# Table of volume per atom, formation energy and density of states near the Fermi level for crystals that contain nickel

The following values of volume per atom, formation energy and density of states near the Fermi level for 6 crystals that contain nickel are calculated, not measured. The calculations used revPBE as implemented in Quantum ESPRESSO. Unlike the other columns, the mean atomic mass is fixed by the formula and was not calculated.

```
crystal            mean atomic mass (u)  volume per atom (Å³)  formation energy (eV/atom)  DOS within 0.2 eV of the Fermi level (states/eV per atom)
NiS (NiAs type)                    45.4                  13.6                      -0.184                                                      0.695
NiSi2 (fluorite)                   38.3                  13.6                      -0.303                                                      0.310
ZrNiRuSi2 (I-4m2)                  61.4                  14.8                      -0.768                                                      0.497
NiAs (NiAs type)                   66.8                  14.9                      -0.239                                                      0.621
NiRu2 (fluorite)                   86.9                  14.9                       0.775                                                      1.750
NiBi (NiAs type)                  133.8                  20.3                       0.004                                                      0.691
```

NiRu2 has the highest formation energy in the table, at 0.775 eV/atom, while ZrNiRuSi2 has the lowest, at -0.768 eV/atom. Where the density of states near the Fermi level is higher, the formation energy is usually higher too, although the relation is not strict. NiS does not follow this pattern: its density of states near the Fermi level is higher than that of NiBi (0.695 states/eV per atom against 0.691 states/eV per atom), yet its formation energy is lower (-0.184 eV/atom against 0.004 eV/atom).